# Computed shear modulus, volume per atom and Debye temperature of crystals of two elements

The following table collects the calculated shear modulus, volume per atom and Debye temperature of 12 crystals of two elements. The calculations were carried out in the chgnet package at the CHGNet 0.3.0 level. The mean atomic mass given in the table is not a result of the calculations but follows directly from the chemical formula.

| crystal | structure | shear modulus (GPa) | volume per atom (Å³) | elastic Debye temperature (K) | mean atomic mass (u) |
|---|---|---|---|---|---|
| Au3Pd | P-6m2 | 7.16 | 17.432 | 86.1 | 174.3 |
| PtRu2 | CdI2 type | 67.05 | 14.595 | 290.2 | 132.4 |
| GeTe | rock salt | 4.79 | 27.165 | 99.8 | 100.1 |
| HfCo2 | cubic Laves | 33.60 | 13.492 | 235.5 | 98.8 |
| TaSi2 | P6_222 | 34.15 | 14.665 | 268.6 | 79.0 |
| Fe3Sn | Cu3Au type | 30.02 | 13.939 | 261.8 | 71.6 |
| HfO2 | P4_2/mnm | 84.44 | 12.722 | 434.1 | 70.2 |
| CoGe | CsCl type | 24.97 | 12.220 | 246.2 | 65.8 |
| Y2C | R-3m | 10.23 | 23.709 | 177.8 | 63.3 |
| YP | rock salt | 24.29 | 22.870 | 279.5 | 59.9 |
| Mg2Pd | antifluorite | 10.61 | 21.309 | 197.1 | 51.7 |
| ScP | rock salt | 24.06 | 18.984 | 337.8 | 38.0 |

A higher Debye temperature goes, as a rule, with a higher shear modulus. An exception is ScP compared with HfCo2. Although ScP has the higher Debye temperature, 337.8 K against 235.5 K, its shear modulus of 24.06 GPa is lower than the 33.60 GPa of HfCo2. Of all crystals listed, HfO2 has the highest shear modulus (84.44 GPa) and GeTe the lowest (4.79 GPa).